**Crystals of three elements: effective electron mass, minimum direct gap and formation energy**

For 18 crystals of three elements I calculated the effective electron mass, minimum direct gap and formation energy with PBEsol, running the calculations in VASP. The table lists the results.

```
crystal   structure  electron mass (mₑ)  minimum direct gap (eV)  formation energy (eV/atom)
La2Si2O7     Cmc2_1                0.96                    4.151                     -3.1741
Mg3Hf2O7     Cmc2_1                0.41                    4.479                     -3.1569
Sr3Ga2O6     I4/mmm                0.34                    1.974                     -2.5128
PbTiO3         I4/m                1.03                    2.175                     -2.4016
CdTiO3       I4/mcm                0.32                    1.803                     -2.2920
WGeO5          I4mm                1.10                    2.206                     -1.7878
ScAl3N4          Cm                0.31                    3.741                     -1.5079
Pb2TeO5        C2/c                0.48                    2.263                     -1.2255
Mg3ZnSe4       R-3m                0.26                    1.230                     -1.0380
Al2HgS4      spinel                0.13                    1.316                     -0.8791
SnCO4          P321                0.28                    0.909                     -0.8102
Bi4S3O3        P2/m                0.24                    0.476                     -0.6143
ZnSnS2           Pm                0.28                    1.310                     -0.5000
LiSbTe2       P-3m1                0.13                    0.752                     -0.4418
Ga2InP3          Cm                0.18                    1.054                     -0.3174
AlIn2P3       I-4m2                0.11                    1.267                     -0.3138
Ag3SnP7      P2_1/m                0.31                    0.566                     -0.0803
SiC2N4        I-42d                0.51                    2.727                      0.0826
```

Crystals with a larger effective electron mass mostly have a larger minimum direct gap as well. This does not hold for Ag3SnP7 and Al2HgS4: Ag3SnP7 has the larger effective electron mass of the two, 0.31 mₑ against 0.13 mₑ, and still the smaller minimum direct gap, 0.566 eV against 1.316 eV. I see the same kind of exception for WGeO5 and Mg3Hf2O7. With 1.10 mₑ, WGeO5 has a larger effective electron mass than Mg3Hf2O7 with 0.41 mₑ, but its minimum direct gap of 2.206 eV is smaller than the 4.479 eV of Mg3Hf2O7. I find the largest minimum direct gap for Mg3Hf2O7 (4.479 eV) and the smallest minimum direct gap for Bi4S3O3 (0.476 eV).